**Calculated volume per atom, minimum optical phonon frequency, elastic constant C33 and elastic constant C44 of crystals that contain gallium**

Calculations with PET-OMat-S in UPET provided the volume per atom, minimum optical phonon frequency, elastic constant C33 and elastic constant C44 for the 17 crystals that contain gallium in the following table.

\begin{tabular}{lrrrr}
\hline
crystal & volume per atom (Å³) & min. optical phonon at Γ (cm⁻¹) & C33 (GPa) & C44 (GPa) \\
\hline
Al4GaIn7N12 (P3m1) & 13.8 & 76.2 & 298.23 & 59.2 \\
V3Ga2Ni3N2 (P-4m2) & 11.5 & 73.4 & 289.12 & 54.4 \\
TaAlGa2 (I-4m2) & 16.0 & 97.7 & 255.92 & 74.8 \\
Mn2GaTlCo4 (R-3m) & 12.7 & 98.9 & 243.73 & 66.6 \\
HfZnGa2N4 (I-42m) & 12.7 & 152.9 & 231.17 & 81.7 \\
GaNi6Si2 (P-62m) & 11.3 & 123.5 & 209.06 & 91.7 \\
LuGa2Ni2 (I4/mmm) & 15.9 & 87.4 & 157.17 & 46.8 \\
AlGa5SbP5 (P3m1) & 22.2 & 39.2 & 149.21 & 35.8 \\
GaCuAg (P3m1) & 15.6 & 59.5 & 146.58 & 21.1 \\
Ga3In4P7 (R3m) & 24.0 & 33.0 & 133.72 & 31.9 \\
SrAlGaS4 (P4/nbm) & 24.3 & 55.2 & 104.60 & 18.1 \\
Ga2InAsP2 (I-4m2) & 23.6 & 67.2 & 98.44 & 46.9 \\
SrGaCuP2 (I-4m2) & 19.5 & 74.8 & 97.66 & 13.0 \\
Ga4InSb3As2 (R3m) & 28.7 & 31.5 & 97.64 & 25.2 \\
Al2GaAs3 (P-3m1) & 19.0 & 40.5 & 96.50 & 38.3 \\
AlGa5Sb6 (R3) & 30.1 & 42.3 & 94.01 & 23.8 \\
Li3GaIn (R3m) & 17.2 & 115.2 & 85.67 & 23.4 \\
\hline
\end{tabular}

There is a tendency for the volume per atom to be smaller where the minimum optical phonon frequency is higher. Compared with V3Ga2Ni3N2, Li3GaIn has the higher minimum optical phonon frequency (115.2 cm⁻¹ against 73.4 cm⁻¹), but its volume per atom, 17.2 Å³, is larger than the 11.5 Å³ of V3Ga2Ni3N2. For V3Ga2Ni3N2 and SrGaCuP2, the minimum optical phonon frequency is nearly identical (73.4 cm⁻¹, 74.8 cm⁻¹), while the volume per atom is 11.5 Å³ and 19.5 Å³ respectively.